Calculated formation energy and lattice parameter a of crystals of space group Pm-3m that contain carbon

Below are 8 crystals of space group Pm-3m that contain carbon with their formation energy and lattice parameter a, calculated with r2SCAN using VASP 6.6.1. The mean atomic mass is set by the formula alone, not by the calculations.

| crystal | formation energy (eV/atom) | mean atomic mass (u) | a (Å) |
|---|---|---|---|
| Y3InC | −0.74 | 78.7 | 4.92 |
| Y3TlC | −0.69 | 96.6 | 4.91 |
| Y3GaC | −0.66 | 69.7 | 4.85 |
| Y3AlC | −0.58 | 61.1 | 4.89 |
| TaV3C4 | −0.58 | 47.7 | 4.25 |
| Ta3MoC4 | −0.51 | 85.9 | 4.44 |
| Fe3SnC | 0.34 | 59.7 | 3.80 |
| SrC6 | 1.93 | 22.8 | 4.11 |

Where the formation energy is higher, the lattice parameter a is usually smaller. The tendency does not hold for Y3AlC and Y3GaC. With −0.58 eV/atom, Y3AlC has a higher formation energy than Y3GaC (−0.66 eV/atom), while its lattice parameter a, 4.89 Å, is larger than that of Y3GaC (4.85 Å). SrC6 has the highest formation energy in the table, at 1.93 eV/atom. Y3InC has the lowest formation energy, at −0.74 eV/atom.